Crystals that contain potassium compared by band gap, volume per atom and density

Below are 7 crystals that contain potassium with their band gap, volume per atom and density, each calculated with PW91 using VASP 6.6.1.

| crystal | band gap (eV) | volume per atom (Å³) | density (g/cm³) |
|---|---|---|---|
| KScHf2O6 (Amm2) | 3.41 | 14.0 | 6.4 |
| KLiTaNbO6 (R3) | 2.68 | 12.8 | 5.4 |
| K2TaNbO6 (Imm2) | 1.98 | 13.3 | 5.6 |
| KCdCl3 (cubic perovskite) | 1.78 | 29.0 | 3.0 |
| KNaO (half-Heusler) | 1.73 | 18.9 | 2.3 |
| K2PdO2 (Immm) | 1.25 | 17.8 | 4.0 |
| KTl2Bi (Heusler) | 0.00 | 34.0 | 8.0 |

- Crystals with a larger band gap mostly have a smaller volume per atom.
- KCdCl3 runs against this: its band gap is larger than that of K2PdO2 (1.78 eV against 1.25 eV), but its volume per atom is larger (29.0 Å³ against 17.8 Å³).
- The largest band gap belongs to KScHf2O6, the smallest to KTl2Bi.